Below are the work function and density of states near the Fermi level for 6 sheets that contain sulfur. All values come from rSCAN calculations that I ran in GPAW. Before these calculations, all structures had been relaxed with PBE+D3(BJ).

| crystal | form | work function (eV) | DOS within 0.2 eV of the Fermi level (states/eV per atom) |
|---|---|---|---|
| NbMoS4 | 2 layers | 6.259 | 0.46 |
| TaS2 | parallel, S over Ta | 6.133 | 0.72 |
| NbWS4 | single layer | 6.103 | 0.44 |
| VS2 | turned 180°, S over a hollow | 6.022 | 0.15 |
| Nb2CS2 | 3 layers | 5.859 | 0.27 |
| Ta2PdS6 | 2 layers | 5.645 | 0.11 |

The density of states near the Fermi level ranges from 0.11 states/eV per atom for Ta2PdS6 to 0.72 states/eV per atom for TaS2. I see a tendency for the density of states near the Fermi level to follow the work function: where the work function is larger, the density of states near the Fermi level is mostly higher too. An example against the trend: NbMoS4 has a larger work function than TaS2, 6.259 eV compared with 6.133 eV, and still a lower density of states near the Fermi level, 0.46 states/eV per atom compared with 0.72 states/eV per atom.